Calculated band gap and lattice parameter a of crystals of space group Cmm2

The 6 crystals of space group Cmm2 in the table were treated with r2SCAN+D3(BJ) in GPAW 26.7.0, and their band gap and lattice parameter a are given as calculated.

```
crystal,band gap (eV),a (Å)
ZnCd3Se2S2,1.39,8.238
AlGa3As2P2,1.62,7.854
MgCd3Se2S2,1.77,8.364
ZnCdB4H16,4.36,8.140
Na3LiBr2Cl2,4.97,8.600
MgCdB4H16,5.11,8.193
```

Knowing the band gap of a crystal in this set says little about its lattice parameter a. Among these crystals, the band gap is largest for MgCdB4H16 (5.11 eV) and smallest for ZnCd3Se2S2 (1.39 eV).